### Calculated surface energy, density of states near the Fermi level, work function and maximum atomic spin moment of films that contain oxygen

Data: surface energy, density of states near the Fermi level, work function and maximum atomic spin moment of 13 films that contain oxygen, each value calculated in Quantum ESPRESSO with PBEsol.

```
crystal          crystal structure    film  surface energy (J/m²)  DOS within 0.2 eV of the Fermi level (states/eV per atom)  work function (eV)  max. spin moment of an atom (μB)
MnO2(001)                   rutile   5.7 Å                   1.69                                                      0.408               5.615                               2.4
TaCrO4(010)                   Cmmm  13.1 Å                   0.69                                                      0.136               5.212                               2.3
NbVO4(100)                 P-42_1m   9.4 Å                   1.05                                                      0.420               5.253                               1.3
MgFe2O3(001)                I4/mmm  19.3 Å                   1.03                                                      0.449               3.294                               3.4
TiVO4(100)                 P-42_1m   4.6 Å                   0.82                                                      0.386               5.190                               0.6
CrCo2Pd3O6(010)               C2/m   8.5 Å                   1.60                                                      0.639               4.545                               2.0
CrPbO4(010)                   Cmmm  13.4 Å                   0.50                                                      0.417               5.906                               1.7
NbCrO4(100)                  I-4m2   5.8 Å                   1.11                                                      0.255               4.428                               2.2
TiNbO4(010)                   Pnc2   7.0 Å                   1.26                                                      0.427               4.604                               0.0
MnAsO3(11-20)                  R3m  10.9 Å                   0.65                                                      0.167               5.434                               3.2
MoO2(100)                 P4_2/mnm   6.9 Å                   1.31                                                      0.627               4.532                               0.5
Sr2VO4(001)                 I4/mmm  12.6 Å                   0.69                                                      0.367               1.817                               0.5
LiFeO2(11-20)                 R-3m   8.4 Å                   1.26                                                      0.506               4.290                               3.1
```

The largest maximum atomic spin moment belongs to MgFe2O3(001) (3.4 μB), the smallest maximum atomic spin moment to TiNbO4(010) (0.0 μB). For these crystals, the maximum atomic spin moment gives no clear indication of the density of states near the Fermi level. Averaged over the 3 crystals that contain vanadium, the maximum atomic spin moment is 0.8 μB. Averaged over the others, it is 2.1 μB.